Here are 11 crystals of four elements with their density of states near the Fermi level and Fermi velocity. The values come from WC calculations run in FLEUR. The atomic positions and cells were relaxed with r2SCAN first, and the calculations here were run on those structures. The mean atomic mass isn't a calculated result. It follows directly from the formula.

```
crystal	structure	DOS within 0.2 eV of the Fermi level (states/eV per atom)	mean atomic mass (u)	mean Fermi velocity (×10⁵ m/s)
LiZnAuSn	F-43m	0.248	97.00	10.4
LiCdAuSn	F-43m	0.264	108.76	10.0
NbCuRhRu	P4mm	0.432	90.11	4.0
NbVCN	R3m	0.434	42.47	4.5
ZrTiSiGe	Pmmm	0.545	59.95	3.6
NbAlRhRu	P4mm	0.650	80.97	4.1
NbGaRhRu	P4mm	0.689	91.65	3.8
HfMoCN	P3m1	0.691	75.11	3.2
TaWSiC	R3m	0.724	101.22	4.2
TiCuIrW	P4mm	0.727	121.87	2.5
TaAlNiRu	P4mm	0.830	91.92	3.4
```

Broadly, the crystals with a higher Fermi velocity are the ones with a lower density of states near the Fermi level, though there are exceptions. TaWSiC and ZrTiSiGe go against it. The Fermi velocity of TaWSiC is higher than that of ZrTiSiGe (4.2 ×10⁵ m/s and 3.6 ×10⁵ m/s), but the density of states near the Fermi level of TaWSiC is higher: 0.724 states/eV per atom compared with 0.545 states/eV per atom. The Fermi velocity ranges from 2.5 ×10⁵ m/s for TiCuIrW up to 10.4 ×10⁵ m/s for LiZnAuSn.